This table contains density of states near the Fermi level, degree of spin polarisation near the Fermi level and net spin moment per atom of 12 crystals that contain tellurium. The values come from r2SCAN+rVV10 calculations run in VASP. Prior to these calculations, all structures had been relaxed with rev-vdW-DF2. Mean atomic mass is given for reference and is fixed by the formula of each crystal.

```
crystal             DOS within 0.2 eV of the Fermi level (states/eV per atom)  degree of spin polarisation (%)  net moment per atom (μB)  mean atomic mass (u)
FeTe (P4/nmm)                                                           0.572                             25.2                     1.222                    92
Fe2TeSe (P4mm)                                                          0.634                             34.8                     1.214                    80
Cr2TeBr2O (Pmm2)                                                        0.437                             90.4                     1.091                    68
MnFeTeSe (Pmm2)                                                         0.546                              2.6                     1.066                    79
Mn3Te4 (R-3m)                                                           0.488                             46.6                     1.036                    96
CrTe2 (P-3m1)                                                           0.420                             32.0                     0.848                   102
MnPTe3 (R-3)                                                            0.752                             14.4                     0.604                    94
Mo2GePbTe6 (R3)                                                         0.419                             72.0                     0.416                   124
HfReTe4 (P3m1)                                                          0.535                             14.9                     0.296                   146
VPtTe4 (P2/m)                                                           0.438                             23.0                     0.290                   126
VMoTe2Se2 (P-6m2)                                                       0.078                             91.8                     0.167                    93
TiPtTe2Se2 (P-3m1)                                                      0.476                             61.4                     0.046                   109
```

VMoTe2Se2 has the highest degree of spin polarisation near the Fermi level, at 91.8 %. MnFeTeSe has the lowest, at 2.6 %. A higher degree of spin polarisation near the Fermi level mostly goes with a lower density of states near the Fermi level in this table. Compared with HfReTe4, Fe2TeSe has a higher degree of spin polarisation near the Fermi level (34.8 % against 14.9 %) but a higher density of states near the Fermi level (0.634 states/eV per atom against 0.535 states/eV per atom), contrary to the tendency. Averaged over the 3 entries that contain iron, the degree of spin polarisation near the Fermi level is 20.9 %, compared with 49.6 % for the rest.